**Reading a table of work function and density of states near the Fermi level for films that contain hafnium**

We calculated the work function and density of states near the Fermi level of 7 films that contain hafnium with PBEsol, running the calculations in the unnamed code. The table gathers the results.

```
crystal         crystal structure                     film  work function (eV)  DOS within 0.2 eV of the Fermi level (states/eV per atom)
Lu3Hf2(0001)                    –  13 Å, Hf at the surface                 4.1                                                       1.98
HfCo4Ge6(001)               I-42m                    8.5 Å                 5.0                                                       0.52
ZrHf5(11-20)                P-6m2                    4.7 Å                 3.4                                                       1.19
ZrHf2C3(10-10)              P-3m1                   11.3 Å                 3.9                                                       0.48
ZrHf(11-20)               WC type                    4.8 Å                 3.4                                                       1.30
HfTaNbC3(010)                Imm2                    4.5 Å                 3.3                                                       0.39
HfB2(11-20)                P6/mmm                    9.4 Å                 4.3                                                       0.47
```

For work function and density of states near the Fermi level, this table shows no clear relation. Averaged over the 3 crystals that contain zirconium, the work function is 3.6 eV, compared with 4.2 eV for the remaining crystals. The largest work function belongs to HfCo4Ge6(001) (5.0 eV), the smallest to HfTaNbC3(010) (3.3 eV).